Calculations with WC in ABINIT were carried out for 17 crystals that contain aluminium. The resulting band gaps are summarized in the table. The calculations were carried out on structures that had already been relaxed with PBE. Unlike the other quantities, the mean atomic mass was not calculated but derived from the formula.

\begin{tabular}{lrr}
\hline
crystal & mean atomic mass (u) & band gap (eV) \\
\hline
AlGaIn2N4 (Cm) & 47.8 & 0.70 \\
Sr2NbAlO6 (P4/mmm) & 39.1 & 0.50 \\
Y2Al8Co (P4/mmm) & 41.1 & 0.00 \\
LiAl (Fd-3m) & 17.0 & 0.00 \\
AlSb (zinc blende) & 74.4 & 1.17 \\
Ta2Al9W (Fmmm) & 65.7 & 0.00 \\
NbAlC2 (R-3m) & 36.0 & 0.00 \\
Al3GaIn4N8 (Cm) & 45.1 & 0.69 \\
SrZrAl2O6 (R32) & 32.9 & 3.49 \\
Al3Ga3Sb2As4 (Pm) & 69.4 & 0.00 \\
Ta2NbAl9 (Fmmm) & 58.1 & 0.00 \\
LuSc2AlO6 (R3) & 38.8 & 4.33 \\
AlSb (Pmmn) & 74.4 & 0.00 \\
LaLuAl2O6 (I-42m) & 46.4 & 3.81 \\
ScAlAs2 (P3m1) & 55.4 & 1.47 \\
Al4C3 (R-3m) & 20.6 & 1.26 \\
AlBAs2 (P3m1) & 46.9 & 0.25 \\
\hline
\end{tabular}

A clear correlation between mean atomic mass and band gap is not found in the present data. The 4 crystals that contain oxygen have a mean band gap of 3.03 eV, compared with 0.43 eV for the remaining crystals. Nearly matching mean atomic masses (39.1 u and 38.8 u) are found for Sr2NbAlO6 and LuSc2AlO6, yet their band gaps of 0.50 eV and 4.33 eV are clearly distinct. Compared with measurements, band gaps from WC are usually too small.